What follows are calculated Fermi velocity, density and formation energy for 9 crystals that contain aluminium. I did the calculations in VASP at the r2SCAN+rVV10 level.

| crystal | structure | mean Fermi velocity (×10⁵ m/s) | density (g/cm³) | formation energy (eV/atom) |
|---|---|---|---|---|
| Li2AlAg | Heusler | 11.13 | 4.1 | -0.104 |
| AlCu | P4/mmm | 8.96 | 5.8 | -0.170 |
| HfAl3 | I4/mmm | 6.95 | 6.4 | -0.423 |
| GaAlAs2 | P4/mmm | 6.67 | 5.6 | -0.157 |
| AlInAs2 | P4/mmm | 6.45 | 5.9 | -0.154 |
| AlAuTe2 | P-3m1 | 6.43 | 8.2 | -0.109 |
| AlW3 | P2/m | 4.24 | 15.6 | 0.043 |
| ThAl | Cmcm | 3.70 | 8.1 | -0.360 |
| AlOs2Mo | Heusler | 3.64 | 14.7 | -0.201 |

Li2AlAg comes out on top in Fermi velocity at 11.13 ×10⁵ m/s, while AlOs2Mo sits at the bottom with 3.64 ×10⁵ m/s. As far as I can see, density tends to drop as Fermi velocity rises in this set. AlCu and GaAlAs2 don't fit the trend. Although AlCu has the higher Fermi velocity (8.96 ×10⁵ m/s versus 6.67 ×10⁵ m/s), its density is higher: 5.8 g/cm³ against 5.6 g/cm³. Take ThAl and AlOs2Mo: the Fermi velocity hardly differs (3.70 ×10⁵ m/s against 3.64 ×10⁵ m/s), while the density goes from 8.1 g/cm³ to 14.7 g/cm³.